Results for crystals that contain selenium: maximum atomic spin moments

The table lists maximum atomic spin moments for 8 crystals that contain selenium, calculated with PBEsol in VASP. The mean atomic mass is not a calculated result. It follows from the formula.

| crystal | mean atomic mass (u) | max. spin moment of an atom (μB) |
|---|---|---|
| MnCdSe2 (C2/m) | 81 | 4.1 |
| MnCdSe2 (R-3m) | 81 | 4.2 |
| Li4Fe3CoSe8 (R-3m) | 55 | 1.0 |
| LiVSe2 (R-3m) | 54 | 1.9 |
| Cr3Ag2TeSe4S2 (P3) | 73 | 0.7 |
| FeMo6Se8 (R-3) | 84 | 3.1 |
| MnSeO3 (Pnma) | 36 | 4.5 |
| MnPtTeSe (Pmma) | 114 | 3.2 |

No clear trend links mean atomic mass to maximum atomic spin moment in this table. The mean maximum atomic spin moment is 4.0 μB for the 4 crystals that contain manganese and 1.7 μB for all others.